Overview of band gap and effective electron mass in crystals of space group Cmmm

This page collects the band gap and effective electron mass of 10 crystals of space group Cmmm, as calculated with mBJ in VASP 6.6.1. The crystal structures were relaxed beforehand with r2SCAN. The mean atomic mass depends only on the formula, so it is not an outcome of the calculations.

```
crystal     band gap (eV)  mean atomic mass (u)  electron mass (mₑ)
Sr3HfPb2O9          1.432                    67                0.25
VInO4               1.601                    38                1.17
NbAlO4              2.347                    31                1.11
LaNbO4              2.955                    49                1.12
NbInO4              3.094                    45                0.99
YNbO4               3.149                    41                1.03
TaAlO4              3.277                    45                1.07
Ba2Cl2O             4.120                    72                0.72
Sr2Cl2O             4.744                    52                0.82
Ca2Cl2O             4.784                    33                1.15
```

Across these crystals, the mean atomic mass and the band gap do not appear to be related in any obvious way. The mean band gap is 4.549 eV for the 3 crystals that contain chlorine and 2.551 eV for all the others. The series Ca2Cl2O 4.784 eV, Sr2Cl2O 4.744 eV, Ba2Cl2O 4.120 eV changes a single element down a group, and the band gap falls with each step.